For 10 crystals of space group I-42m, the table gives the band gap and refractive index obtained from PBEsol calculations in the unnamed code. Measured band gaps are usually larger than those calculated with PBEsol. Whether every one of these crystals can actually be made is not something these calculations can show. Some of them exist only on paper.

| crystal | band gap (eV) | long-wavelength refractive index |
|---|---|---|
| Na3VO4 | 3.911 | 1.6 |
| Hf3TiO8 | 3.438 | 2.3 |
| K3TaO8 | 3.273 | 1.7 |
| KScHf2O6 | 3.231 | 2.2 |
| Rb3NbO8 | 2.811 | 1.7 |
| ZnGa2SiN4 | 2.503 | 2.4 |
| Mg2AlAgS4 | 2.326 | 2.2 |
| SrCaTi2O6 | 2.236 | 2.5 |
| TiSn3O8 | 1.925 | 2.4 |
| Mg2AlCuTe4 | 1.426 | 2.8 |

Among these crystals, Na3VO4 has the largest band gap, at 3.911 eV, while Mg2AlCuTe4 has the smallest, at 1.426 eV. The refractive index and the band gap tend to move in opposite directions: crystals with a higher refractive index mostly show a smaller band gap.

The tendency does not hold for Hf3TiO8 and Rb3NbO8. Of the two, Hf3TiO8 has the higher refractive index (2.3 against 1.7), while its band gap is larger: 3.438 eV against 2.811 eV. Averaged over the 7 crystals that contain oxygen, the band gap comes to 2.975 eV. For the others the mean is 2.085 eV.